## Calculated substitution energy, change in volume per atom and distance to the site's neighbours for point defects in crystals that contain lead

Let's start with the table. It has 9 point defects in crystals that contain lead, and the substitution energy, change in volume per atom and distance to the site's neighbours for each come from calculations with r2SCAN+rVV10 in the unnamed code.

```
crystal,crystal structure,defect,substitution energy (eV),change in volume (%),mean distance to neighbours (Å)
Pb3SeS2,I4/mmm,"I-doped, cell of 30 atoms",0.8,2.1,3.256
PbSb2O6,P-31m,"W-doped, cell of 54 atoms",-1.6,-0.2,1.966
PbSbS2Br,C2/m,"P-doped, cell of 30 atoms",1.9,-0.5,2.736
Al2PbO4,Ama2,"Si-doped, cell of 42 atoms",2.0,-0.6,1.628
Pb2Bi2Te5,P-3m1,"In-doped, cell of 36 atoms",0.2,-0.8,2.879
MgPbTeSe,R3m,"Ga-doped, cell of 28 atoms",1.0,-1.5,3.089
PbTiO3,P4mm,"Mn-doped, cell of 40 atoms",4.4,-2.1,1.886
PbS,rock salt,"W-doped, cell of 32 atoms",3.3,-2.2,2.570
PbTe,rock salt,"Au-doped, cell of 32 atoms",2.1,-2.4,3.064
```

For substitution energy, the two ends are Mn-doped PbTiO3 at 4.4 eV and W-doped PbSb2O6 at −1.6 eV. A crystal with a larger change in volume per atom here usually has a lower substitution energy, though it isn't a strict rule. Not every crystal fits, though. P-doped PbSbS2Br has a change in volume per atom of −0.5 % against −0.8 % for In-doped Pb2Bi2Te5, but its substitution energy, at 1.9 eV, is higher than the 0.2 eV of In-doped Pb2Bi2Te5. Going by the trend, Si-doped Al2PbO4 has the larger change in volume per atom, −0.6 % against −1.5 % for Ga-doped MgPbTeSe, so one would expect the usual ordering in substitution energy. It does not hold here either, since 2.0 eV for Si-doped Al2PbO4 is higher than 1.0 eV for Ga-doped MgPbTeSe.